## Table of density, maximum zone-centre phonon frequency without LO shift and volume per atom for crystals of space group P-3m1 that contain tungsten

Each of the 13 crystals of space group P-3m1 that contain tungsten in this table comes with its density, maximum zone-centre phonon frequency without LO shift and volume per atom, as calculated with PET-OMat-S in UPET 0.3.1.

<table>
<tr><th>crystal</th><th>density (g/cm³)</th><th>max. phonon at Γ, no LO shift (cm⁻¹)</th><th>volume per atom (Å³)</th></tr>
<tr><td>TiCrWN3</td><td>9.4</td><td>574.6</td><td>9.548</td></tr>
<tr><td>Ti3Al2W3C4</td><td>8.8</td><td>672.3</td><td>12.469</td></tr>
<tr><td>Hf3Al2W3C4</td><td>12.0</td><td>660.0</td><td>13.673</td></tr>
<tr><td>TiAlWC</td><td>8.2</td><td>652.2</td><td>13.743</td></tr>
<tr><td>Zr3Al2W3C4</td><td>9.2</td><td>662.8</td><td>13.958</td></tr>
<tr><td>W2MoO9</td><td>5.9</td><td>981.2</td><td>14.194</td></tr>
<tr><td>RuW2</td><td>16.7</td><td>180.2</td><td>15.555</td></tr>
<tr><td>W2Mo</td><td>16.0</td><td>224.7</td><td>16.044</td></tr>
<tr><td>TaW2</td><td>18.1</td><td>182.8</td><td>16.748</td></tr>
<tr><td>Nb2W</td><td>11.7</td><td>205.8</td><td>17.453</td></tr>
<tr><td>Ta2W</td><td>17.3</td><td>154.4</td><td>17.467</td></tr>
<tr><td>MnWSb2</td><td>9.5</td><td>183.1</td><td>21.094</td></tr>
<tr><td>W5Te8</td><td>10.2</td><td>203.2</td><td>24.356</td></tr>
</table>

There is a clear tendency here for a higher density to come with a lower maximum zone-centre phonon frequency without LO shift. Compare Hf3Al2W3C4 with MnWSb2. Hf3Al2W3C4 has a higher density, 12.0 g/cm³ against 9.5 g/cm³, and still its maximum zone-centre phonon frequency without LO shift, at 660.0 cm⁻¹, is higher than that of MnWSb2, at 183.1 cm⁻¹.

A similar density does not guarantee a similar maximum zone-centre phonon frequency without LO shift. TiCrWN3 and MnWSb2 are close in density (9.4 g/cm³ and 9.5 g/cm³) yet differ clearly in maximum zone-centre phonon frequency without LO shift (574.6 cm⁻¹ and 183.1 cm⁻¹). Of all the crystals here, TaW2 has the highest density (18.1 g/cm³) and W2MoO9 the lowest (5.9 g/cm³).